We start with 13 crystals that contain oxygen. Their reflectance at 589 nm, formation energy, minimum direct gap and effective hole mass were calculated with r2SCAN in VASP 6.6.1, and the table shows the results.

```
crystal           structure  reflectance at 589 nm (%)  formation energy (eV/atom)  minimum direct gap (eV)  hole mass (mₑ)
PbTiO3     cubic perovskite                       24.8                       −2.56                    1.942           0.452
GeO2                   Pbca                       10.9                       −1.80                    2.826           3.658
Ba3SnO4                Amm2                       16.2                       −2.50                    2.768           0.735
Li8GeSnO8              Amm2                        7.7                       −2.13                    3.938           1.568
VAgO3                   R-3                       38.0                       −1.86                    1.683           1.970
Li2TaBiO6                R3                       20.2                       −2.16                    2.219           2.148
BaSrAs2O6                Cm                       18.0                       −2.16                    2.206           0.932
Ba2BiSbO6               R-3                       16.0                       −2.29                    3.275           0.766
Ba3CdO4                Amm2                       15.6                       −2.34                    0.581           0.866
SiPb6O8               F-43m                       16.4                       −1.64                    2.791           2.198
ZnGeO3                  R3c                       12.4                       −1.73                    2.380           2.459
ZnGeO3                  R-3                       11.3                       −1.79                    3.280           2.121
LaAl2BiO6             P-3m1                       13.6                       −2.74                    2.982           1.964
```

The reflectance at 589 nm is highest for VAgO3 (38.0 %) and lowest for Li8GeSnO8 (7.7 %). Crystals with a higher reflectance at 589 nm tend to have a smaller minimum direct gap, although the trend is not strict. Look at Li2TaBiO6 and Ba3CdO4 to see that the rule is not strict: Li2TaBiO6 has a higher reflectance at 589 nm (20.2 % against 15.6 %), but a larger minimum direct gap (2.219 eV against 0.581 eV).